## Table of bulk modulus, elastic constant C33 and shear modulus for crystals that contain zinc

Listed here are 13 crystals that contain zinc with their bulk modulus, elastic constant C33 and shear modulus. The values were calculated with LDA, using CP2K.

| crystal | structure | bulk modulus (GPa) | C33 (GPa) | shear modulus (GPa) |
|---|---|---|---|---|
| Zn3CdO4 | P-4m2 | 146 | 173.6 | 31 |
| Zn3HgSe2S2 | P3m1 | 72 | 136.6 | 27 |
| ZnHgS2 | P6_3mc | 73 | 133.8 | 24 |
| ZnHgSeS | R3m | 66 | 122.4 | 21 |
| Zn2CdSe3 | P3m1 | 65 | 117.6 | 25 |
| ZnCdSe2 | P3m1 | 62 | 115.2 | 22 |
| Zn2GaAgS4 | I-42m | 83 | 106.3 | 31 |
| Zn5TeSe2S2 | I-4m2 | 73 | 96.5 | 32 |
| Zn2CdHgTe4 | P3m1 | 49 | 94.3 | 19 |
| Zn2TeSe | P-4m2 | 62 | 85.7 | 28 |
| MgZnTe2 | R3m | 45 | 80.8 | 18 |
| ZnPbO2 | P4mm | 48 | 24.7 | 17 |
| ZnSe | P4/nmm | 28 | 21.5 | 19 |

As a rule, though not without exceptions, the crystals whose elastic constant C33 is higher also have the higher bulk modulus. Compared with Zn2GaAgS4, Zn3HgSe2S2 has the higher elastic constant C33 (136.6 GPa against 106.3 GPa) and yet the lower bulk modulus (72 GPa against 83 GPa). Of the crystals listed, Zn3CdO4 has the highest elastic constant C33, at 173.6 GPa, and ZnSe the lowest, at 21.5 GPa.